Data memo: minimum direct gaps of crystals that contain aluminium

Calculations with PBE+D3(BJ) in VASP gave the minimum direct gaps shown below for 8 crystals that contain aluminium. Before these calculations, all structures had been relaxed with PBE. The mean atomic mass is not a calculated result. It follows from the chemical formula.

```
crystal          mean atomic mass (u)  minimum direct gap (eV)
AlN (P6_3/mmc)                  20.49                     3.22
AlN (wurtzite)                  20.49                     4.04
Al3InO6 (R-3)                   29.18                     3.65
Al2S3 (R-3c)                    30.03                     2.71
InAlN2 (Pna2_1)                 42.45                     1.53
Al2InP3 (P3m1)                  43.62                     1.75
Al2GaInP4 (Cm)                  45.30                     1.57
Al3In2As5 (C2)                  68.52                     0.81
```

The minimum direct gap and the mean atomic mass tend to move in opposite directions. Where the minimum direct gap is larger, the mean atomic mass is mostly lower. Compare Al3InO6 and AlN (P6_3/mmc). The minimum direct gap is 3.65 eV for Al3InO6 and 3.22 eV for AlN (P6_3/mmc), and the mean atomic mass is 29.18 u for Al3InO6 and 20.49 u for AlN (P6_3/mmc). The crystal with the larger minimum direct gap thus has the higher mean atomic mass, against the tendency. Averaged over the 5 crystals that contain indium, the minimum direct gap is 1.86 eV. Over the remaining crystals it is 3.32 eV. Of all entries, AlN (wurtzite) has the largest minimum direct gap (4.04 eV). The smallest belongs to Al3In2As5 (0.81 eV).